Listed here are 13 point defects in crystals that contain palladium with their distance to the site's neighbours and change in volume per atom. I obtained every value from r2SCAN calculations run in VASP.

```
crystal      crystal structure                      defect  mean distance to neighbours (Å)  change in volume (%)
Rb2PdCl6                 Fm-3m   K-doped, cell of 36 atoms                            3.483                 -0.69
PdBi                 NiAs type                    6.25% Sb                            2.757                 -0.68
Pd                         fcc                     3.7% Re                            2.715                 -0.45
Pd2Pt2Si3Ge                 Pm                    16.7% Ga                            2.667                  0.44
Hf2Pd                   I4/mmm                      10% Zr                            3.146                  0.48
Na2PdC2                  P-3m1  Ir-doped, cell of 30 atoms                            1.964                  0.70
SrPd2As2                I4/mmm                      10% Ag                            2.659                  0.85
Pd2Si                    P-62m  As-doped, cell of 27 atoms                            2.667                  1.09
MgPd3                   I4/mmm                    8.33% Cd                            2.807                  1.96
PdPt3Si2                  C222                      25% As                            2.547                  2.77
ScPdSb            half-Heusler  Sr-doped, cell of 24 atoms                            2.910                  3.10
LaAl3Pd2                P6/mmm                    16.7% In                            2.795                  3.15
Ni7PdSi4Ge4                 Pm                      25% Pb                            2.686                  5.17
```

There is no evident tendency linking change in volume per atom and distance to the site's neighbours among these entries. At the top end of change in volume per atom is Ni7PdSi4Ge4 with 25% Pb with 5.17 %. At the bottom end is K-doped Rb2PdCl6 with -0.69 %. With change in volume per atom values of -0.69 % and -0.68 %, K-doped Rb2PdCl6 and PdBi with 6.25% Sb are almost equal in this respect, yet their distance to the site's neighbours differs clearly: 3.483 Å against 2.757 Å.